### Computed density and lattice parameter a for crystals of space group P-43m

Using CP2K 2026.2 at the revPBE+D3(BJ) level, the density and lattice parameter a were worked out for 9 crystals of space group P-43m, as the table shows.

| crystal | density (g/cm³) | a (Å) |
|---|---|---|
| Cd4Te3Se | 5.80 | 6.39 |
| Ga4Sb3As | 5.53 | 6.00 |
| Al3GaP4 | 2.88 | 5.41 |
| Zn4Se3O | 5.50 | 5.37 |
| Ga4Sb3P | 5.37 | 5.93 |
| GaIn3P4 | 4.66 | 5.76 |
| Cd4TeSe3 | 5.68 | 6.20 |
| Ga3InAs4 | 5.41 | 5.76 |
| GaIn3As4 | 5.53 | 5.98 |

Where the density was higher, the lattice parameter a was usually larger too. The tendency did not hold for Zn4Se3O and GaIn3P4. Although Zn4Se3O had the higher density, 5.50 g/cm³ against 4.66 g/cm³, its lattice parameter a was smaller (5.37 Å against 5.76 Å).